Below we give the maximum atomic spin moments for 11 crystals of space group Imma, as calculated with PBEsol in VASP 6.6.1. The mean atomic mass does not come from the calculations but follows directly from the formula.

| crystal | mean atomic mass (u) | max. spin moment of an atom (μB) |
|---|---|---|
| VSe2 | 69.6 | 1.2 |
| AlCuRu | 63.9 | 0.4 |
| NbCoAg | 86.6 | 0.8 |
| Cr2FeO4 | 32.0 | 3.4 |
| MnCo2Sn3 | 88.2 | 2.5 |
| LuMnCo | 96.3 | 1.0 |
| NiCuO4 | 31.0 | 0.2 |
| GaFe2O4 | 35.1 | 3.6 |
| VO2 | 27.6 | 1.0 |
| FeNi | 57.3 | 2.6 |
| TiMnNiO4 | 32.2 | 4.2 |

In this set, the mean atomic mass does not follow the maximum atomic spin moment in any evident way.